**Calculated minimum direct gaps for crystals that contain zinc**

For 7 crystals that contain zinc, the minimum direct gaps were obtained from M11-L calculations carried out in VASP, and the results are compiled below. All calculations were carried out on structures previously relaxed with r2SCAN. Unlike the other quantities, the mean atomic mass is fixed by the chemical formula and requires no calculation.

| crystal | structure | minimum direct gap (eV) | mean atomic mass (u) |
|---|---|---|---|
| MgZn2SeS2 | P3m1 | 1.977 | 49.69 |
| Zn2CdSeS2 | P3m1 | 1.431 | 64.38 |
| MgZn3Se2S2 | P3m1 | 2.012 | 55.31 |
| Zn3HgSe2S2 | P3m1 | 1.256 | 77.35 |
| Zn2BeSeS2 | P3m1 | 2.210 | 47.14 |
| Zn3CdSe2S2 | P3m1 | 1.681 | 66.33 |
| ZnSiAs2 | I-42d | 1.703 | 60.83 |

The upper end of the minimum direct gap range is occupied by Zn2BeSeS2 (2.210 eV) and the lower end by Zn3HgSe2S2 (1.256 eV). Crystals with a larger minimum direct gap tend to show a lower mean atomic mass. One counterexample is found in MgZn3Se2S2, whose minimum direct gap is larger than that of MgZn2SeS2 (2.012 eV against 1.977 eV) while its mean atomic mass is higher (55.31 u against 49.69 u).